**Surface energy and density of states near the Fermi level of films with (11-20) faces**

The table below contains 10 films with (11-20) faces. For each of them it gives the surface energy and density of states near the Fermi level, which were calculated with PBEsol using Quantum ESPRESSO.

```
crystal        crystal structure   film  surface energy (J/m²)  DOS within 0.2 eV of the Fermi level (states/eV per atom)
HfNbCN(11-20)               P3m1  4.6 Å                    3.3                                                       0.75
FeCo5(11-20)               P-6m2  6.1 Å                    2.8                                                       0.94
Nb2PC(11-20)            P6_3/mmc  6.5 Å                    2.8                                                       0.60
ZrNbN2(11-20)              P-6m2  4.6 Å                    2.7                                                       0.77
YB2(11-20)                P6/mmm  9.8 Å                    2.3                                                       0.48
LiIr(11-20)              WC type  5.3 Å                    2.1                                                       0.75
WMoN2(11-20)                P3m1  8.7 Å                    1.5                                                       0.55
Al3Ni(11-20)                R-3m  5.7 Å                    1.4                                                       0.53
CdAu(11-20)              WC type  7.6 Å                    0.9                                                       0.45
Si2GeC(11-20)                R3m  6.7 Å                    0.8                                                       0.33
```

Of all crystals in the table, HfNbCN(11-20) has the highest surface energy (3.3 J/m²) and Si2GeC(11-20) the lowest (0.8 J/m²). In most cases, a crystal whose surface energy is higher also has a density of states near the Fermi level that is higher, although there are exceptions. Compare YB2(11-20) with WMoN2(11-20). Although YB2(11-20) has the higher surface energy (2.3 J/m², against 1.5 J/m² for WMoN2(11-20)), its density of states near the Fermi level of 0.48 states/eV per atom is lower than the 0.55 states/eV per atom of WMoN2(11-20). Averaged over the 3 crystals that contain niobium, the surface energy is 2.9 J/m². For the remaining crystals the mean is 1.7 J/m².